# Crystals of three elements: maximum atomic spin moment and mean nearest-neighbour distance

Values of maximum atomic spin moment and mean nearest-neighbour distance for 9 crystals of three elements are given below. They were calculated with the unnamed code at the PBEsol level. Mean atomic masses are given from the formula and are not calculation results.

| crystal | structure | max. spin moment of an atom (μB) | mean atomic mass (u) | mean nearest-neighbour distance (Å) |
|---|---|---|---|---|
| Mn2PtIr | C2/m | 1.555 | 124 | 2.5800 |
| Zn2Cu5O7 | C2/m | 0.180 | 40 | 2.0743 |
| Ta4MnS8 | P6_3/mmc | 3.200 | 80 | 2.4169 |
| TiMn2B6 | R-3m | 1.606 | 25 | 1.8980 |
| RuWO5 | P4/nmm | 0.080 | 52 | 1.8095 |
| ZrNiF6 | Fm-3m | 1.675 | 33 | 1.9827 |
| Cs4V2S5 | Cm | 1.421 | 72 | 2.6264 |
| CrMoSb4 | P2/m | 2.498 | 106 | 2.6846 |
| FeCo2Ni2 | C2/m | 2.505 | 58 | 2.4490 |

CrMoSb4 and RuWO5 mark the two ends of the mean nearest-neighbour distance range. The value is 2.6846 Å for CrMoSb4 and 1.8095 Å for RuWO5. Crystals with a larger mean nearest-neighbour distance mostly have a higher mean atomic mass as well. ZrNiF6 and RuWO5 go against this tendency. ZrNiF6 has the larger mean nearest-neighbour distance of the two (1.9827 Å against 1.8095 Å). Yet its mean atomic mass is lower: 33 u against 52 u.